### Table of mean nearest-neighbour distance and electronic permittivity for crystals that contain aluminium

This entry gives the calculated mean nearest-neighbour distance and electronic permittivity for 7 crystals that contain aluminium, obtained with r2SCAN+D3(BJ)-ATM in the unnamed code.

```
crystal    structure  mean nearest-neighbour distance (Å)  electronic relative permittivity
AlAgSe2     P6_3/mmc                                 2.48                             7.084
AlP      zinc blende                                 2.36                             7.316
AlAgS2      P6_3/mmc                                 2.36                             6.408
LaAlO3          R-3c                                 2.02                             4.402
AlN        rock salt                                 2.01                             4.730
AlAgO2      P6_3/mmc                                 1.96                             5.319
ScAlO3          R-3c                                 1.91                             4.225
```

The electronic permittivity ranges from 4.225 for ScAlO3 to 7.316 for AlP. In most pairs of crystals, the one with the higher electronic permittivity also has the larger mean nearest-neighbour distance. Compared with LaAlO3, AlAgO2 has a higher electronic permittivity (5.319 against 4.402) and still a mean nearest-neighbour distance that is smaller (1.96 Å against 2.02 Å).